The table lists the layer spacing and band gap of 13 sheets that contain tellurium. All values were calculated with LDA in SIESTA 5.4.2.

```
crystal                              form  layer spacing (Å)  band gap (eV)
SnBiSbTe4         turned 180°, Te over Te             14.897          0.605
ScGeBiTe4                        2 layers             13.568          0.000
SnSb2Te4                         2 layers             13.567          0.333
GaGeTe                           2 layers             11.453          0.558
Bi2Te3                           3 layers             10.027          0.444
Cr2TeSe2    parallel, Te over a deeper Se              8.852          0.000
In4Te2SeS                        2 layers              8.437          0.920
VTe2                             2 layers              6.699          0.000
In2Te5                           2 layers              6.635          0.841
Pt2TeS                           2 layers              6.400          0.000
HfTiTe2Se2                       2 layers              6.301          0.000
GeTeSe                           3 layers              6.232          0.000
W2TeS3                           2 layers              6.045          0.740
```

No clear tendency links the band gap to the layer spacing in these data.